## Calculated estimated Vickers hardness and elastic constant C12 of crystals of four elements

Below are estimated Vickers hardness and elastic constant C12 for 9 crystals of four elements, as obtained from calculations with PET-OMat-S in UPET.

| crystal | structure | estimated Vickers hardness (GPa) | C12 (GPa) |
|---|---|---|---|
| Al2Ga6AsP7 | P3m1 | 7.04 | 51 |
| Al5SbAs3P | R3m | 5.62 | 38 |
| Al2Ga3SbAs4 | R3m | 5.50 | 35 |
| Ga7Sb2As2P3 | R3m | 5.42 | 33 |
| GaIn6As6P | R3m | 4.08 | 32 |
| Al2In4Sb3P3 | P3m1 | 4.02 | 31 |
| In8SbAs2P5 | R3m | 3.82 | 33 |
| Al4In4Sb5As3 | P3m1 | 3.40 | 33 |
| In4SbAs2P | R3m | 3.38 | 29 |

Where the elastic constant C12 is higher, the estimated Vickers hardness is usually higher too. In8SbAs2P5 and GaIn6As6P do not follow this tendency. In8SbAs2P5 has the higher elastic constant C12 (33 GPa against 32 GPa), but its estimated Vickers hardness is lower (3.82 GPa against 4.08 GPa). Of the crystals listed, 5 contain indium. Their mean elastic constant C12 is 32 GPa, against 39 GPa for the others.